The following table collects calculated densities of states near the Fermi level for 6 crystals of space group P3m1. We obtain them with WC in Elk. Before these calculations, the crystal structures were relaxed with PBE. Unlike the other columns, the mean atomic mass comes from the formula alone, not from the calculations.

```
crystal,mean atomic mass (u),DOS within 0.2 eV of the Fermi level (states/eV per atom)
W3MoN4,87.9,0.66
RuW3N4,88.6,0.64
Ge2SnPb3C2,113.7,0.35
CdGeN2,53.3,0.14
Al2AsN,35.7,0.11
Si3Ge2SnC2,46.5,0.09
```

The lowest density of states near the Fermi level belongs to Si3Ge2SnC2 (0.09 states/eV per atom), the highest density of states near the Fermi level to W3MoN4 (0.66 states/eV per atom). When we move to crystals whose density of states near the Fermi level is higher, the mean atomic mass mostly becomes higher too. W3MoN4 runs against this tendency: its density of states near the Fermi level is higher than that of Ge2SnPb3C2 (0.66 states/eV per atom against 0.35 states/eV per atom), yet its mean atomic mass is lower (87.9 u against 113.7 u). If we average over the 3 crystals that contain germanium, we obtain a density of states near the Fermi level of 0.19 states/eV per atom. The remaining crystals give 0.47 states/eV per atom.